This table holds calculated values for 15 crystals of space group P4/mmm that contain carbon. It gives their Poisson's ratio, Debye temperature, Fermi velocity and bulk modulus. PBEsol in the unnamed code was used.

| crystal | Poisson's ratio | elastic Debye temperature (K) | mean Fermi velocity (×10⁵ m/s) | bulk modulus (GPa) |
|---|---|---|---|---|
| HfVSiC | 0.278 | 447.3 | 3.1 | 163.0 |
| ZrHfSiC | 0.254 | 448.6 | 4.2 | 160.9 |
| ZrVSiC | 0.279 | 556.4 | 3.2 | 171.6 |
| HfTaC2 | 0.208 | 574.8 | 8.0 | 296.9 |
| HfCrCN | 0.228 | 611.5 | 3.8 | 252.1 |
| HfNbCN | 0.236 | 614.7 | 8.0 | 297.9 |
| ZrTaC2 | 0.209 | 646.1 | 7.5 | 289.0 |
| TaCrC2 | 0.226 | 646.6 | 3.1 | 284.1 |
| HfNbC2 | 0.202 | 650.4 | 7.1 | 284.5 |
| TiNbPC | 0.244 | 664.7 | 6.0 | 213.0 |
| TaVC2 | 0.218 | 707.7 | 5.3 | 328.5 |
| TiTaC2 | 0.201 | 721.3 | 6.9 | 309.3 |
| Zr2CN | 0.208 | 728.7 | 8.0 | 254.3 |
| VCrCN | 0.262 | 833.8 | 2.9 | 294.7 |
| TiMoC2 | 0.219 | 861.6 | 6.3 | 320.0 |

Consider TiTaC2 6.9 ×10⁵ m/s, ZrTaC2 7.5 ×10⁵ m/s, HfTaC2 8.0 ×10⁵ m/s. One element goes down a group from each crystal to the next. The Fermi velocity rises every time. The Poisson's ratio and the Fermi velocity tend to move in opposite directions. A higher Poisson's ratio mostly goes with a lower Fermi velocity. Compare HfNbCN and TaVC2. HfNbCN has a higher Poisson's ratio, 0.236 against 0.218. Yet its Fermi velocity is higher, 8.0 ×10⁵ m/s against 5.3 ×10⁵ m/s. Split the table into the 3 crystals that contain chromium and the rest. The mean Fermi velocity is 3.3 ×10⁵ m/s for the first group and 6.1 ×10⁵ m/s for the second.

Not every crystal in this list may be possible to make. The calculations do not decide this. Some exist only on paper.